PBE calculations in VASP 6.6.1 gave the volume per atom, formation energy and density listed here for 15 crystals that contain platinum. Mean atomic masses were taken from the formulas and were not a result of the calculations.

| crystal | volume per atom (Å³) | mean atomic mass (u) | formation energy (eV/atom) | density (g/cm³) |
|---|---|---|---|---|
| Li2PtOsO6 (R-3) | 10.2 | 49.52 | -1.19 | 8.08 |
| Ti4Pd3PtSi8 (Pm) | 14.8 | 58.16 | -0.53 | 6.53 |
| Ti4NiPt3Si8 (Pm) | 15.3 | 66.26 | -0.49 | 7.18 |
| Ti2PdPtGe4 (Pm) | 17.0 | 85.97 | -0.44 | 8.41 |
| Ga2PdPt5 (I4/mmm) | 15.3 | 152.66 | -0.43 | 16.61 |
| Pt3Ge2 (Cmcm) | 16.7 | 146.10 | -0.42 | 14.56 |
| Pt2IrTe6 (C2/m) | 25.7 | 149.78 | -0.37 | 9.68 |
| Ni4PtSi10 (Immm) | 14.1 | 47.38 | -0.35 | 5.60 |
| PdPtRu2Si2 (P-6m2) | 13.9 | 93.30 | -0.31 | 11.15 |
| TaAl2Pt (I4/mmm) | 15.9 | 107.50 | -0.31 | 11.20 |
| MnGaPtOs (F-43m) | 14.3 | 127.49 | -0.17 | 14.78 |
| Be12Pt (I4/mmm) | 8.4 | 23.33 | -0.10 | 4.58 |
| NiCu6Pt (Fm-3m) | 12.4 | 79.38 | -0.05 | 10.64 |
| Pd2Pt (Cmcm) | 15.4 | 135.97 | -0.02 | 14.71 |
| Au6PdPt (P4/mmm) | 17.3 | 185.41 | -0.02 | 17.84 |

The largest volume per atom was found for Pt2IrTe6, at 25.7 Å³. The smallest volume per atom was that of Be12Pt, at 8.4 Å³. In most pairs of crystals, the one with the higher mean atomic mass also had the larger volume per atom. Against this tendency, Ga2PdPt5 had a higher mean atomic mass than Ti2PdPtGe4 (152.66 u and 85.97 u) but a smaller volume per atom (15.3 Å³ and 17.0 Å³). A further case was recorded for PdPtRu2Si2 and Ti4Pd3PtSi8. Of the two, PdPtRu2Si2 had the higher mean atomic mass, at 93.30 u against 58.16 u. Its volume per atom, however, was smaller: 13.9 Å³ for PdPtRu2Si2 against 14.8 Å³ for Ti4Pd3PtSi8.